**Band gaps of crystals that contain lead: calculated values**

Calculations with PW91 in GPAW were made for 7 crystals that contain lead, and the band gaps obtained from them are listed below. The calculations started from structures that had already been relaxed with PBE. Unlike the other columns, the mean atomic mass was not calculated but taken from the chemical formula.

| crystal | structure | band gap (eV) | mean atomic mass (u) |
|---|---|---|---|
| GeSn4Pb3 | Pm | 0.00 | 146.13 |
| GePb2C | Cm | 0.00 | 124.76 |
| Hg5PbSe6 | P3m1 | 0.00 | 140.33 |
| ZnPbTeSe | R3m | 0.68 | 119.79 |
| SrTi2PbO6 | P4/mmm | 1.89 | 48.65 |
| SrHf2PbO6 | I4mm | 3.37 | 74.78 |
| LiLaHf3PbO9 | P3m1 | 3.53 | 68.83 |

The mean band gap was 2.93 eV for the 3 crystals that contain oxygen and 0.17 eV for the others. Where the mean atomic mass was higher, the band gap was mostly smaller. One exception was SrHf2PbO6: its mean atomic mass was higher than that of SrTi2PbO6 (74.78 u against 48.65 u), yet its band gap, 3.37 eV, was larger than the 1.89 eV of SrTi2PbO6. It is common for PW91 to give band gaps that are smaller than those measured.